**Listing of minimum optical phonon frequency and bulk modulus for crystals that contain tin**

The table lists minimum optical phonon frequency and bulk modulus for 14 crystals that contain tin, calculated with PET-OMat-S in UPET.

| crystal | structure | min. optical phonon at Γ (cm⁻¹) | bulk modulus (GPa) |
|---|---|---|---|
| Ge3Sn2S5 | C2/m | -95.2 | 45.6 |
| MgSnS2 | Pmmm | -64.8 | 61.5 |
| Ge5SnPb4 | Imm2 | 33.4 | 38.3 |
| Ni3Au2Sn2 | C2/m | 49.8 | 102.1 |
| InAg6Sn | Fm-3m | 52.9 | 74.5 |
| Si2Ge3Sn | C222 | 60.6 | 59.9 |
| Zr4Sn2CN | P-3m1 | 66.3 | 129.2 |
| InCu6Sn | Fm-3m | 71.2 | 105.0 |
| Co5CuSn2 | Pmm2 | 79.9 | 141.2 |
| Co3SiSn3 | Cm | 84.9 | 92.8 |
| SiGeSnN4 | P2_1/m | 91.1 | 164.7 |
| Si3GeSn2N8 | C2 | 120.7 | 190.1 |
| Si9Sn | I-4 | 124.5 | 79.8 |
| Ni2AgSn | Heusler | 139.0 | 133.4 |

Across the table, minimum optical phonon frequencies and bulk moduli mostly rise together. Exceptions exist, among them Si9Sn and Zr4Sn2CN. The minimum optical phonon frequency of Si9Sn is higher (124.5 cm⁻¹ versus 66.3 cm⁻¹), while its bulk modulus is lower (79.8 GPa versus 129.2 GPa). The bulk modulus is highest for Si3GeSn2N8, at 190.1 GPa, and lowest for Ge5SnPb4, at 38.3 GPa. The table lists imaginary frequencies as negative numbers. Where one appears, the structure is not stable in this form. Not every crystal here is known to be makeable. Calculations of this kind cannot settle that, and some of the structures exist only on paper.